For 6 crystals of space group I4mm that contain palladium, the table gives the bulk modulus, elastic constant C33, elastic constant C11 and elastic constant C44 as calculated in LAMMPS at the EAM level.

| crystal | bulk modulus (GPa) | C33 (GPa) | C11 (GPa) | C44 (GPa) |
|---|---|---|---|---|
| CoNi2Pd2 | 159.93 | 187.78 | 244.2 | 83 |
| CoNiPd | 164.15 | 191.00 | 256.7 | 86 |
| Fe2Co2Pd3 | 179.36 | 193.63 | 255.6 | 95 |
| FeCoPd | 165.33 | 159.31 | 257.9 | 95 |
| CoPdPt | 237.86 | 276.32 | 352.2 | 97 |
| Fe2CoPd2 | 179.84 | 184.08 | 219.8 | 101 |

The elastic constant C44 and the bulk modulus tend to rise together: a higher elastic constant C44 usually comes with a higher bulk modulus. Fe2CoPd2 and CoPdPt run counter to this tendency. The elastic constant C44 of Fe2CoPd2 (101 GPa) exceeds that of CoPdPt (97 GPa), whereas the bulk modulus of Fe2CoPd2 (179.84 GPa) is lower than that of CoPdPt (237.86 GPa). CoPdPt has the highest bulk modulus in the table, 237.86 GPa, and CoNi2Pd2 has the lowest bulk modulus, 159.93 GPa.